The following table holds effective electron mass, formation energy and volume per atom of 14 crystals that contain aluminium, as computed with LDA in VASP.

| crystal | structure | electron mass (mₑ) | formation energy (eV/atom) | volume per atom (Å³) |
|---|---|---|---|---|
| La2YAlO6 | C2/m | 1.20 | -3.758 | 12.6 |
| ScAlO3 | R-3c | 2.19 | -3.634 | 9.2 |
| Lu2AlGaO6 | P-6m2 | 0.42 | -3.378 | 11.3 |
| HfAl2PbO6 | R32 | 0.89 | -2.998 | 10.1 |
| Zn2AlGa2InO8 | Pm | 0.24 | -2.218 | 10.7 |
| ScAl5N6 | R3 | 0.80 | -1.744 | 10.8 |
| ScAl4GaN6 | P3m1 | 0.96 | -1.575 | 11.0 |
| ScAl2GaN4 | P3m1 | 0.88 | -1.496 | 11.4 |
| Al3GaB2N6 | P3m1 | 0.55 | -1.218 | 9.0 |
| Al4Se3S | P3m1 | 0.76 | -0.743 | 23.2 |
| AlGaIn2S6 | P-6m2 | 0.10 | -0.734 | 20.2 |
| ScAl6Ga3In2P12 | P1 | 0.29 | -0.486 | 21.1 |
| Al2GaAs3 | I-4m2 | 0.10 | -0.415 | 22.4 |
| Al3Sb2As | Imm2 | 0.35 | -0.230 | 26.5 |

We see a general tendency for a larger effective electron mass to go with a lower formation energy. Not every pair follows the pattern. For Al4Se3S and Zn2AlGa2InO8, the effective electron masses are 0.76 mₑ and 0.24 mₑ, so Al4Se3S has the larger effective electron mass, yet the formation energies are -0.743 eV/atom and -2.218 eV/atom, and the formation energy of Al4Se3S is the higher one. One more counterexample comes from ScAl4GaN6 and Lu2AlGaO6. For effective electron mass, we get 0.96 mₑ for ScAl4GaN6 and 0.42 mₑ for Lu2AlGaO6. For formation energy, we get -1.575 eV/atom for ScAl4GaN6 and -3.378 eV/atom for Lu2AlGaO6. So ScAl4GaN6 has the larger effective electron mass but the higher formation energy. Averaged over the 3 crystals that contain indium, the effective electron mass is 0.21 mₑ, against 0.83 mₑ for the rest.

Densities from LDA usually run slightly high, because the method gives volumes slightly smaller than measured.